For 14 crystals of space group C2/m, the mean nearest-neighbour distance and density were calculated with LDA using VASP, and the results are collected in the table below.

| crystal | mean nearest-neighbour distance (Å) | density (g/cm³) |
|---|---|---|
| ZrTi3O8 | 1.947 | 4.703 |
| Co3PdPt2O6 | 1.895 | 10.816 |
| Mg2Al5 | 2.821 | 2.500 |
| ScInBN3 | 1.811 | 5.008 |
| Ga2O3 | 1.851 | 6.053 |
| Ge5Sn2Se7 | 2.744 | 6.074 |
| Li5AuCl6 | 2.383 | 3.651 |
| InNiPt2 | 2.666 | 15.889 |
| Na3Pb2 | 3.256 | 5.620 |
| BiP6 | 2.351 | 5.137 |
| Li2TaBiN4 | 2.136 | 8.492 |
| AlGaO3 | 1.832 | 4.982 |
| Si5Sn | 2.370 | 3.288 |
| Al8CoNi3 | 2.403 | 4.309 |

Within this set, knowing the density of a crystal says little about its mean nearest-neighbour distance. Although the density of Ga2O3 (6.053 g/cm³) is close to that of Ge5Sn2Se7 (6.074 g/cm³), their mean nearest-neighbour distance differs markedly: 1.851 Å against 2.744 Å. InNiPt2 tops the table for density with 15.889 g/cm³, while Mg2Al5 comes last with 2.500 g/cm³.